All minimum direct gap and lattice parameter a values for the 7 crystals of space group P-6m2 that contain hydrogen below were calculated in VASP at the r2SCAN level.

```
crystal   minimum direct gap (eV)   a (Å)
CdAgHCO3                    2.761  5.1606
YHSe                        2.352  3.8384
KCdHCO3                     1.968  5.2926
KMgScH6                     1.678  5.7951
RbCdHCO3                    1.581  5.3685
CsPbHCO3                    1.527  5.4569
CsCdHCO3                    1.193  5.4557
```

Of all the crystals in the table, KMgScH6 shows the largest lattice parameter a (5.7951 Å) and YHSe the smallest (3.8384 Å). There is a general tendency for the lattice parameter a to be smaller in crystals whose minimum direct gap is larger. The tendency does not hold for every pair. KMgScH6 has the larger minimum direct gap (1.678 eV against 1.193 eV for CsCdHCO3), yet its lattice parameter a of 5.7951 Å is larger than that of CsCdHCO3, at 5.4557 Å.